Films that contain fluorine compared by minimum direct gap, electron affinity and ionisation energy

Each row of the table is one of 8 films that contain fluorine, and the columns give the minimum direct gap, electron affinity and ionisation energy. These values were obtained by calculation with r2SCAN in VASP. The geometry of each crystal comes from an earlier relaxation with PBE, a separate method.

| crystal | crystal structure | film | minimum direct gap (eV) | electron affinity (eV) | ionisation energy (eV) |
|---|---|---|---|---|---|
| Al4N3F3(100) | C2 | 16.4 Å | 2.1 | 2.82 | 4.90 |
| K2SiBrF5(110) | – | 12 Å, Br at the surface | 2.3 | 2.03 | 4.31 |
| K2PtF6(10-10) | P-3m1 | 10.2 Å | 3.0 | 3.34 | 6.32 |
| KCaCO3F(11-20) | P-6m2 | 10.3 Å | 4.7 | 1.36 | 6.02 |
| CsRbClF(110) | P4mm | 6.3 Å | 5.4 | 0.69 | 6.10 |
| KF(001) | rock salt | 16.3 Å | 6.0 | 0.34 | 6.34 |
| LuF3(11-20) | P-3m1 | 7.7 Å | 7.6 | 1.73 | 9.22 |
| K2SiF6(110) | Fm-3m | 8.8 Å | 7.7 | 1.08 | 8.79 |

In this table, minimum direct gap and ionisation energy tend to move in the same direction, with a larger minimum direct gap in most cases pairing with a higher ionisation energy. Not every pair follows this rule. K2SiBrF5(110) has a larger minimum direct gap than Al4N3F3(100) (2.3 eV against 2.1 eV), yet its ionisation energy is lower: 4.31 eV against 4.90 eV. Start by finding the ends of the range. K2SiF6(110) has the largest minimum direct gap in the table, 7.7 eV, and Al4N3F3(100) has the smallest minimum direct gap, 2.1 eV.